### Crystals that contain boron: mean nearest-neighbour distance and density

Calculated values of mean nearest-neighbour distance and density for 11 crystals that contain boron follow. Method: MACE-MPA-0, program: MACE. Mean atomic mass needs no calculation. The formula fixes it.

| crystal | structure | mean atomic mass (u) | mean nearest-neighbour distance (Å) | density (g/cm³) |
|---|---|---|---|---|
| Ca3BN3 | P4/mmm | 24.7 | 1.9150 | 2.8 |
| ScBN2 | Cm | 20.9 | 1.7233 | 3.6 |
| AlInBN3 | P2_1 | 32.4 | 1.7496 | 5.3 |
| B4AsN3 | Pmm2 | 20.0 | 1.6660 | 4.3 |
| Ga3B3AsN5 | Cm | 32.2 | 1.6512 | 4.6 |
| LaCo2B2 | I4/mmm | 55.7 | 2.2016 | 7.0 |
| Al4B2As5P | Cm | 44.6 | 2.2510 | 3.8 |
| Al2GaBP4 | Pm | 32.3 | 2.2084 | 2.9 |
| YRu3B2 | P6/mmm | 69.0 | 2.3329 | 8.6 |
| CsMn2B2 | I4/mmm | 52.9 | 2.3422 | 4.6 |
| B2AsN | P3m1 | 27.6 | 1.7253 | 4.6 |

The mean atomic mass and the mean nearest-neighbour distance tend to increase together across the table. Compare Ga3B3AsN5 with Ca3BN3: mean atomic mass 32.2 u and 24.7 u, mean nearest-neighbour distance 1.6512 Å and 1.9150 Å. Here the higher mean atomic mass comes with the smaller mean nearest-neighbour distance. The same holds for LaCo2B2 and Al4B2As5P. With 55.7 u, LaCo2B2 has a higher mean atomic mass than Al4B2As5P at 44.6 u, but its mean nearest-neighbour distance of 2.2016 Å is smaller than the value of 2.2510 Å found for Al4B2As5P. Similar mean atomic mass does not mean similar mean nearest-neighbour distance: Ga3B3AsN5 and Al2GaBP4 have 32.2 u and 32.3 u, yet 1.6512 Å and 2.2084 Å.